Crystals that contain magnesium: formation energy and volume per atom

For 15 crystals that contain magnesium, we worked out the formation energy and volume per atom. The method was SevenNet-0, and the program was SevenNet. The table shows the values. We did not calculate the mean atomic mass. It comes directly from the formula of each crystal.

| crystal | structure | mean atomic mass (u) | formation energy (eV/atom) | volume per atom (Å³) |
|---|---|---|---|---|
| MgCd3Te2Se2 | P3m1 | 96.8 | -0.6894 | 32.3 |
| MgZnSe2 | P3m1 | 61.9 | -0.9728 | 25.3 |
| LuMg3 | Cu3Au type | 62.0 | -0.0113 | 24.6 |
| MgMn5Se3S3 | P3m1 | 52.7 | -0.5886 | 24.5 |
| MgSiAs2 | I-42d | 50.6 | -0.3238 | 24.1 |
| MgZrHf2 | Pmm2 | 118.1 | 0.0655 | 22.4 |
| Mg2ZrHfO6 | Fm-3m | 41.4 | -2.5454 | 13.8 |
| MgCd2C3N6 | C2/m | 30.8 | -0.2274 | 12.8 |
| MgCdSn2O6 | R3 | 47.0 | -1.7733 | 12.5 |
| MgHf2ZnO6 | R3 | 54.3 | -2.9258 | 11.8 |
| Mg2RuO4 | Cmce | 30.5 | -1.7100 | 11.5 |
| Mg3CdSiSnO8 | R3m | 32.9 | -2.2189 | 11.4 |
| MgZnGeSnO6 | R3 | 37.7 | -1.8517 | 11.1 |
| MgTi2ZnO6 | R3 | 28.1 | -2.7123 | 10.6 |
| MgSiN2 | R-3m | 20.1 | -0.9447 | 8.6 |

In most cases, a higher mean atomic mass goes with a larger volume per atom. There may be exceptions. An exception is MgZrHf2. Its mean atomic mass is higher than that of MgZnSe2, at 118.1 u against 61.9 u. Its volume per atom is smaller, though, at 22.4 Å³ against 25.3 Å³. MgHf2ZnO6 and Mg2ZrHfO6 do not follow the trend either. The volume per atom of MgHf2ZnO6 (11.8 Å³) is smaller than the volume per atom of Mg2ZrHfO6 (13.8 Å³). This is even though the mean atomic mass of MgHf2ZnO6 (54.3 u) is higher than that of Mg2ZrHfO6 (41.4 u). The largest volume per atom belongs to MgCd3Te2Se2, with 32.3 Å³. The smallest volume per atom belongs to MgSiN2, with 8.6 Å³.